We ran HSE12s in the unnamed code on 11 crystals that contain germanium. What came out is the band gaps you see in the table. Structures first, then these numbers. The structures were relaxed with r2SCAN. The mean atomic mass isn't a calculated result. It follows straight from the formula.

| crystal | band gap (eV) | mean atomic mass (u) |
|---|---|---|
| VGe2 (P6_222) | 0.00 | 65.40 |
| Cu2GeTe3 (Imm2) | 0.00 | 97.09 |
| ZnGeO3 (R3c) | 4.17 | 37.20 |
| Cu2GeS3 (Cc) | 1.41 | 49.32 |
| HfGe2SnO8 (I-4) | 4.65 | 47.54 |
| NbGe2 (P6_222) | 0.00 | 79.39 |
| ZrHfGe2O8 (I-4) | 6.32 | 45.25 |
| HfTiGe2O8 (I-4) | 4.69 | 41.63 |
| GeO2 (P3_121) | 5.91 | 34.88 |
| Cu3Ge (P6_3/mmc) | 0.00 | 65.82 |
| TiGe2 (P6_222) | 0.00 | 64.38 |

Now compare the mean atomic mass with the band gap. A higher mean atomic mass mostly comes with a smaller band gap. Here's an exception. The mean atomic mass of ZrHfGe2O8, 45.25 u, is higher than the 37.20 u of ZnGeO3. Even so, the band gap of ZrHfGe2O8 is larger: 6.32 eV, where ZnGeO3 has 4.17 eV.